### Table of crystals of three elements with Fermi velocity, minimum optical phonon frequency and Young's modulus

Here we collect Fermi velocity, minimum optical phonon frequency and Young's modulus of 10 crystals of three elements, each value calculated with PBE using VASP.

```
crystal               mean Fermi velocity (×10⁵ m/s)  min. optical phonon at Γ (cm⁻¹)  Young's modulus (GPa)
AgHgO (half-Heusler)                             6.4                             94.2                   26.8
InCdAg2 (Pmm2)                                  11.4                             56.6                   55.3
TiTaW2 (Cmm2)                                    3.5                             72.7                  189.0
ScHfRu2 (P4/mmm)                                 6.1                            108.9                  209.2
TaVP2 (Imm2)                                     2.6                            173.4                  279.1
TaWMo2 (P2/m)                                    7.4                            141.9                  293.8
Al2RhRu (Heusler)                                8.0                            208.0                  296.0
TiWN (P3m1)                                      5.2                            163.4                  340.6
TaMoC2 (P4/mmm)                                  6.7                            138.1                  472.8
NbVC2 (P4/mmm)                                   5.0                            219.2                  498.3
```

Among these crystals, NbVC2 shows the highest Young's modulus (498.3 GPa), while AgHgO shows the lowest (26.8 GPa). The Young's modulus and the minimum optical phonon frequency tend to rise together here: a higher Young's modulus usually comes with a higher minimum optical phonon frequency. TaMoC2 and TaVP2 do not fit the tendency. With the higher Young's modulus (472.8 GPa against 279.1 GPa), TaMoC2 still has the lower minimum optical phonon frequency (138.1 cm⁻¹ against 173.4 cm⁻¹). TaWMo2 matches Al2RhRu closely in Young's modulus (293.8 GPa against 296.0 GPa) but not in minimum optical phonon frequency, where it has 141.9 cm⁻¹ against 208.0 cm⁻¹.